We calculated the density of states near the Fermi level, volume per atom and density of 12 crystals of two elements at the LDA level with VASP 6.6.1. The values are listed in the table below.

| crystal | DOS within 0.2 eV of the Fermi level (states/eV per atom) | volume per atom (Å³) | density (g/cm³) |
|---|---|---|---|
| SbI (NiAs type) | 0.5 | 29.0 | 7.12 |
| CaSn (Cmcm) | 0.5 | 28.3 | 4.65 |
| Ce3Ga (Cu3Au type) | 3.0 | 22.4 | 9.09 |
| PdSe (P4_2/mmc) | 0.3 | 20.9 | 7.38 |
| GaSi (rock salt) | 0.4 | 16.8 | 4.83 |
| Pd3Sn (P-6m2) | 0.7 | 16.2 | 11.25 |
| TiSi (rock salt) | 0.3 | 15.6 | 4.04 |
| NiSe (NiAs type) | 0.6 | 14.4 | 7.95 |
| Ir2W (Cmcm) | 0.6 | 14.3 | 21.94 |
| Ru3Si2 (P-6m2) | 1.0 | 14.2 | 8.38 |
| PtRu (R-3m) | 1.4 | 13.9 | 17.63 |
| CuPt2 (I4/mmm) | 1.2 | 13.6 | 18.46 |

Across the table, the density is highest for Ir2W (21.94 g/cm³) and lowest for TiSi (4.04 g/cm³). As a rule, though not in every case, the density of states near the Fermi level is higher for crystals whose density is higher. Ir2W and Ce3Ga provide a counterexample. The density of Ir2W is higher (21.94 g/cm³ against 9.09 g/cm³), but the density of states near the Fermi level of Ir2W is lower (0.6 states/eV per atom against 3.0 states/eV per atom).